This table gives maximum zone-centre phonon frequency without LO shift, mean nearest-neighbour distance and minimum optical phonon frequency for 13 crystals that contain copper, all values calculated with PBE in the unnamed plane-wave code.

```
crystal               max. phonon at Γ, no LO shift (cm⁻¹)  mean nearest-neighbour distance (Å)  min. optical phonon at Γ (cm⁻¹)
CuSO4 (F-43m)                                      1021.13                               1.5591                          -134.10
GaCuO2 (P3m1)                                       545.73                               1.9225                            58.25
InCu3O2 (Pmma)                                      582.12                               1.9552                            20.84
Cu2SnO4 (spinel)                                    556.36                               2.0450                            67.79
InCuF4 (Cmmm)                                       366.88                               2.1444                            55.88
GaCoCuAs (Pmn2_1)                                   265.22                               2.3587                            89.57
AlCu (WC type)                                      299.58                               2.5980                           169.67
CuI (wurtzite)                                      136.40                               2.6311                            36.56
Cr4AlCuTe8 (F-43m)                                  281.15                               2.6635                            69.02
Ti3Ta3Cu2Ru4 (P-3m1)                                236.74                               2.6839                            49.61
CuAu5Sn6 (P-3m1)                                    197.86                               2.8004                            27.71
Cs2AlCuBr6 (Fm-3m)                                  230.09                               2.8357                           -55.87
Zr5CuPb3 (P6_3/mcm)                                 222.71                               2.8664                            39.30
```

Mean nearest-neighbour distance and maximum zone-centre phonon frequency without LO shift tend to move in opposite directions, a larger mean nearest-neighbour distance mostly going with a lower maximum zone-centre phonon frequency without LO shift. Although the mean nearest-neighbour distance of Cs2AlCuBr6 is larger than that of CuI (2.8357 Å against 2.6311 Å), its maximum zone-centre phonon frequency without LO shift is higher (230.09 cm⁻¹ against 136.40 cm⁻¹). Among these crystals the mean nearest-neighbour distance is largest for Zr5CuPb3 (2.8664 Å) and smallest for CuSO4 (1.5591 Å). Negative values among the tabulated phonon frequencies correspond to imaginary modes, meaning that the structure in this form is not stable.